### Table of densities of states near the Fermi level for crystals that contain silicon

Below are the densities of states near the Fermi level of 19 crystals that contain silicon. They were calculated, not measured. The method was r2SCAN+rVV10, and the program was VASP 6.6.1. Structures were not relaxed in this step. They had been relaxed beforehand with r2SCAN. The mean atomic mass is not a result of the calculations. It follows from the formula.

| crystal | mean atomic mass (u) | DOS within 0.2 eV of the Fermi level (states/eV per atom) |
|---|---|---|
| CdCu2SiSeO3 (Cm) | 49 | 0.132 |
| Si4GeC (Imm2) | 33 | 0.016 |
| PdPtSi2 (Pmn2_1) | 89 | 0.252 |
| CoNiSi2 (Pmc2_1) | 43 | 0.312 |
| ZrSi (Pnma) | 60 | 0.237 |
| Ti3IrSi4 (Pm) | 56 | 0.487 |
| Ti4AlSiN2 (P-6m2) | 34 | 0.435 |
| HfTiTa2Si4 (Pmm2) | 88 | 0.440 |
| Si3Sn2C3 (Pm) | 45 | 0.234 |
| SiGe (Iba2) | 50 | 0.076 |
| TiMoSi2 (Pmn2_1) | 50 | 0.438 |
| ZrSi2 (fluorite) | 49 | 0.873 |
| Si2Ge2SnC (I-4m2) | 55 | 0.209 |
| NiPt3Si3Ge (Pm) | 100 | 0.272 |
| SiGeSn (P3m1) | 73 | 0.032 |
| ZrHfCo4Si4 (P4/mmm) | 62 | 0.447 |
| PdIrSi2 (Pmn2_1) | 89 | 0.160 |
| Pt2SiGe (Pmma) | 123 | 0.168 |
| Si4GeSn3 (P2) | 68 | 0.016 |

A crystal's mean atomic mass gives no clear hint of its density of states near the Fermi level in this set. The mean density of states near the Fermi level is 0.519 states/eV per atom for the 3 crystals that contain zirconium. For the rest it is 0.230 states/eV per atom.